### Crystals of space group P-43m: calculated longitudinal speed of sound, linear thermal expansion coefficient at 300 K, volume per atom and Poisson's ratio

The table lists the longitudinal speed of sound, linear thermal expansion coefficient at 300 K, volume per atom and Poisson's ratio of 12 crystals of space group P-43m, calculated with PBEsol in VASP 6.6.1.

| crystal | longitudinal speed of sound (km/s) | linear thermal expansion at 300 K (×10⁻⁶/K) | volume per atom (Å³) | Poisson's ratio |
|---|---|---|---|---|
| SiGe7 | 5.3 | 5.78 | 22.7 | 0.22 |
| Si7C | 9.0 | 1.96 | 17.2 | 0.24 |
| SiSn7 | 3.8 | 4.84 | 32.7 | 0.27 |
| Ga4As3N | 5.1 | 6.46 | 19.4 | 0.28 |
| Al4As3N | 6.3 | 4.00 | 18.9 | 0.28 |
| Zn3BeSe4 | 4.7 | 7.36 | 20.9 | 0.29 |
| In4As3N | 4.1 | 4.72 | 24.5 | 0.33 |
| ZnHg3Te4 | 2.9 | 6.70 | 32.8 | 0.34 |
| Zn4Te3O | 3.8 | 7.75 | 23.1 | 0.37 |
| CdHg3S4 | 3.4 | 2.95 | 25.4 | 0.38 |
| Hg4SeS3 | 3.2 | 2.67 | 26.4 | 0.38 |
| Mg4Ag4Sb3As | 3.9 | 16.82 | 21.9 | 0.38 |

The linear thermal expansion coefficient at 300 K ranges from 1.96 ×10⁻⁶/K for Si7C to 16.82 ×10⁻⁶/K for Mg4Ag4Sb3As. Across the table, knowing the linear thermal expansion coefficient at 300 K of a crystal says little about its Poisson's ratio.